Table: defect formation energy and maximum gap near the Fermi level of point defects in crystals that contain bismuth

The 11 point defects in crystals that contain bismuth in the following table were each treated with rev-vdW-DF2 in Quantum ESPRESSO, and the table shows the calculated defect formation energy and maximum gap near the Fermi level.

```
crystal	crystal structure	defect	defect formation energy (eV)	max. gap near the Fermi level (eV)
SnBiSbTe4	R3m	Te vacancy (next to 3 Sb and 3 Sn), cell of 27 atoms	1.960	0.224
BiSbTe2S	Cm	Sb vacancy (3-fold site), cell of 29 atoms	1.664	0.348
GeBi3SbTe7	P3m1	Te-on-Bi antisite (site 1 of 3), cell of 36 atoms	1.283	0.321
GeBi2Sb2Te7	P3m1	Bi-on-Sb antisite (site 1 of 2), cell of 36 atoms	-0.262	0.273
SnBi4Te7	P-3m1	Bi-on-Te antisite (site 1 of 4), cell of 36 atoms	1.297	0.323
GeBi4Te7	P-3m1	Ge-on-Bi antisite (site 2 of 2), cell of 36 atoms	0.744	0.349
GeBiSbSe4	R3m	Sb vacancy, cell of 27 atoms	1.522	0.207
BiSb3Te3Se3	R3m	Sb vacancy (site 3 of 3), cell of 29 atoms	2.179	0.305
Bi3TeSe2	P3m1	Se-on-Bi antisite (site 6 of 6), cell of 36 atoms	1.763	0.286
Bi2Sb2Te5Se	Pm	Bi-on-Sb antisite (next to 1 Se and 5 Te), cell of 30 atoms	-0.256	0.260
SnBiSbSe4	R3m	Sb vacancy, cell of 27 atoms	1.295	0.239
```

Of the crystals in the table, the Sb vacancy in BiSb3Te3Se3 has the highest defect formation energy (2.179 eV) and the Bi-on-Sb antisite in GeBi2Sb2Te7 the lowest defect formation energy (-0.262 eV). For this set of crystals, the defect formation energy neither rises nor falls consistently with the maximum gap near the Fermi level. The defects considered here carry no charge. Their energies are given for atoms exchanged with the pure elements.